Using PBEsol+U as implemented in VASP 6.6.1, the minimum direct gap and electron affinity were computed for 6 films that contain zinc. The table summarizes these values. The crystal structures were relaxed beforehand with a different method, PBEsol.

| crystal | crystal structure | film | minimum direct gap (eV) | electron affinity (eV) |
|---|---|---|---|---|
| ZnS(110) | zinc blende | 9.5 Å | 2.78 | 3.54 |
| MgZnO2(11-20) | R-3m | 9.0 Å | 1.36 | 3.62 |
| Zn2TeSe(11-20) | P3m1 | 8.3 Å | 2.11 | 3.54 |
| Zn3TeS2(10-10) | – | 10 Å, Te at the surface | 1.02 | 3.46 |
| ZnCdSnO4(010) | – | 10 Å, Zn at the surface | 1.11 | 5.68 |
| Zn3SeS2(010) | Imm2 | 11.6 Å | 2.30 | 3.70 |

The electron affinity does not follow the minimum direct gap in any evident way here. The values of minimum direct gap span the interval between Zn3TeS2(10-10), at 1.02 eV, and ZnS(110), at 2.78 eV.